**Crystals of space group R-3m: calculated bulk modulus and elastic constant C13**

Listed below are 11 crystals of space group R-3m together with their bulk modulus and elastic constant C13. These values were obtained from SevenNet-0 calculations in SevenNet.

```
crystal       bulk modulus (GPa)  C13 (GPa)
TiMoN2                     432.6     393.67
Ti4NbN5                    276.8     225.15
CrMoN2                     199.9     178.81
Nb2Co3Mo                   219.1     170.83
Co2Ni2RuSi10               168.5     158.76
Zr3HfS8                    127.9     116.97
Sc4Al2CuIr                  92.0      71.03
ScCuSe2                     53.0      45.02
Fe2Co3Ni3                  111.9      35.02
In2PTe                      45.6      32.26
BaPbF6                      44.6      26.49
```

Of the crystals in the table, TiMoN2 has the highest elastic constant C13, at 393.67 GPa, and BaPbF6 has the lowest, at 26.49 GPa. A tendency is apparent: where the elastic constant C13 is higher, the bulk modulus is usually higher as well. The tendency is not followed by CrMoN2 and Nb2Co3Mo. Here CrMoN2 has the higher elastic constant C13, 178.81 GPa compared with 170.83 GPa, while its bulk modulus of 199.9 GPa is lower than the value of 219.1 GPa for Nb2Co3Mo. The 3 crystals that contain nitrogen have a mean elastic constant C13 of 265.88 GPa, compared with 82.05 GPa for the remaining crystals.